Comparing outward shift of the neighbours, defect formation energy, maximum shift of a host atom and density of states near the Fermi level across point defects in crystals that contain yttrium

We calculated outward shift of the neighbours, defect formation energy, maximum shift of a host atom and density of states near the Fermi level for 9 point defects in crystals that contain yttrium. The method was PBEsol and the program was the unnamed code. The results are collected in the table below.

\begin{tabular}{lrrrrrr}
\hline
crystal & crystal structure & defect & mean outward shift of neighbours (Å) & defect formation energy (eV) & max. shift of a host atom (Å) & DOS within 0.4 eV of the Fermi level (states/eV per atom) \\
\hline
Y3Hf3CoHg2 & Amm2 & Co-on-Hg antisite, cell of 27 atoms & -0.104 & 0.71 & 0.3 & 1.16 \\
YGa3Pt & I-4m2 & Pt-on-Ga antisite (5-fold site), cell of 25 atoms & 0.016 & -0.26 & 0.3 & 0.43 \\
Y2AlGaNi8 & Cmmm & Al-on-Y antisite, cell of 36 atoms & -0.058 & 1.74 & 0.2 & 0.69 \\
Y3Au4 & R-3 & Au vacancy (site 3 of 3), cell of 27 atoms & -0.027 & 1.92 & 0.2 & 0.66 \\
YCu & CsCl type & Y vacancy, cell of 31 atoms & 0.180 & 2.37 & 0.2 & 0.72 \\
Y2Sc3N5 & R-3m & Sc vacancy (site 2 of 2), cell of 39 atoms & 0.150 & 10.02 & 0.2 & 0.26 \\
YSc4N5 & I4/mmm & N vacancy (next to 5 Sc and 1 Y), cell of 49 atoms & 0.096 & 3.24 & 0.1 & 0.13 \\
YNi2B2C & I4/mmm & Ni vacancy, cell of 29 atoms & 0.051 & 2.38 & 0.1 & 0.38 \\
Th3Y & Cu3Au type & Th-on-Y antisite, cell of 32 atoms & -0.013 & -0.01 & 0.0 & 1.57 \\
\hline
\end{tabular}

The Sc vacancy in Y2Sc3N5 has the highest defect formation energy in the table, 10.02 eV. At the other end, the Pt-on-Ga antisite in YGa3Pt has the lowest defect formation energy, -0.26 eV. On the whole, a higher density of states near the Fermi level goes with a lower defect formation energy in this table. A few crystals may not follow this. The tendency does not hold everywhere. Take the Y vacancy in YCu and the Pt-on-Ga antisite in YGa3Pt. The density of states near the Fermi level of the Y vacancy in YCu is 0.72 states/eV per atom and that of the Pt-on-Ga antisite in YGa3Pt is 0.43 states/eV per atom, so the Y vacancy in YCu has the higher density of states near the Fermi level. Even so, the defect formation energy of the Y vacancy in YCu is higher than that of the Pt-on-Ga antisite in YGa3Pt, 2.37 eV compared with -0.26 eV. Two points apply to the defects. They are neutral, and their energies are for exchange of atoms with the pure elements.